For 14 crystals that contain antimony, I calculated the Poisson's ratio, minimum optical phonon frequency, shear modulus and mean nearest-neighbour distance with PET-OMAD-S, using UPET. The values are collected below.

| crystal | structure | Poisson's ratio | min. optical phonon at Γ (cm⁻¹) | shear modulus (GPa) | mean nearest-neighbour distance (Å) |
|---|---|---|---|---|---|
| SrCaSbI | Pmmm | 0.261 | 43.8 | 18 | 3.161 |
| Ca2CdSb | Amm2 | 0.262 | 67.1 | 22 | 3.088 |
| Y2GaSn2Sb | Amm2 | 0.337 | 44.0 | 24 | 2.989 |
| Tl3SbSe3 | R3m | 0.333 | 28.3 | 9 | 2.817 |
| CuAuSb2 | P-3m1 | 0.380 | 73.7 | 24 | 2.689 |
| Li3Sb | P6_3/mmc | 0.182 | 51.8 | 23 | 2.679 |
| Al2GaInSb4 | Pm | 0.271 | 37.6 | 27 | 2.675 |
| ZnAlSbTe | R3m | 0.269 | 47.2 | 27 | 2.626 |
| In4SbAsP2 | Cm | 0.301 | 36.9 | 25 | 2.589 |
| LiSbS3 | R3c | 0.282 | 97.3 | 25 | 2.488 |
| GaInSbP3 | P3m1 | 0.375 | 55.0 | 14 | 2.487 |
| Ta2SbPS2 | Cm | 0.254 | 68.7 | 53 | 2.484 |
| Ga5Sb2As2P | R3m | 0.262 | 35.7 | 33 | 2.461 |
| CuSbN2 | I-42d | 0.381 | 65.4 | 35 | 2.041 |

CuSbN2 shows the smallest mean nearest-neighbour distance (2.041 Å), and SrCaSbI the largest (3.161 Å). The shear modulus and the mean nearest-neighbour distance broadly move in opposite directions. Crystals with a higher shear modulus mostly have a smaller mean nearest-neighbour distance. An exception is Y2GaSn2Sb: its shear modulus (24 GPa) is higher than that of GaInSbP3 (14 GPa), yet its mean nearest-neighbour distance (2.989 Å) is larger than that of GaInSbP3 (2.487 Å). Whether each of these crystals can be synthesised is not something these calculations reveal, and some of them exist only on paper.